**Crystals of space group Pm: minimum direct gaps**

Listed below are 7 crystals of space group Pm with their minimum direct gaps. The values were calculated in VASP 6.6.1 at the rSCAN level. Before these calculations, all structures had been relaxed with PBEsol. The mean atomic mass in the table was not a result of the calculations but followed from the formula.

| crystal | minimum direct gap (eV) | mean atomic mass (u) |
|---|---|---|
| Si3C3N8 | 2.760 | 17 |
| TaNbBi2O8 | 2.801 | 68 |
| MgZn2CdSe4 | 1.690 | 73 |
| Ga5InAs4P2 | 1.012 | 69 |
| MgZn2CdS4 | 2.410 | 49 |
| Cd4TeSe2S | 0.886 | 96 |
| MgZn2CdTe4 | 1.566 | 97 |

In most cases, a higher mean atomic mass went with a smaller minimum direct gap. One counterexample was TaNbBi2O8, whose mean atomic mass of 68 u was higher than that of Si3C3N8, at 17 u. Its minimum direct gap, 2.801 eV, was nevertheless larger than the 2.760 eV found for Si3C3N8. Not all of the crystals here are known to be makeable. Calculations of this kind did not decide this, and some exist only on paper.